## Formation energy, volume per atom and density of crystals that contain selenium

Listed below are the formation energy, volume per atom and density of 9 crystals that contain selenium, as calculated with PBE+D4 in CP2K.

```
crystal             formation energy (eV/atom)  volume per atom (Å³)  density (g/cm³)
Li3PSe2S2 (Fmm2)                         -0.86                  20.6              2.8
LiGaSeS (P3m1)                           -0.68                  21.1              3.7
GaInSeS (P3m1)                           -0.58                  25.1              4.9
Zn8Te4SeS3 (I-4m2)                       -0.61                  24.3              5.2
ZnIn2Se4 (spinel)                        -0.54                  25.1              5.8
Cu2AuAsSeS3 (Cm)                         -0.11                  20.2              5.9
Sb2Se3 (C2/m)                            -0.21                  26.5              6.0
BiSb3Te4Se2 (Cm)                         -0.21                  30.7              6.7
Bi2TeSe2 (C2/m)                          -0.33                  30.3              7.7
```

A higher density usually goes with a higher formation energy in this table, with some exceptions. One exception is Bi2TeSe2: its density is higher than that of Cu2AuAsSeS3 (7.7 g/cm³ against 5.9 g/cm³), yet its formation energy is lower, at -0.33 eV/atom against -0.11 eV/atom.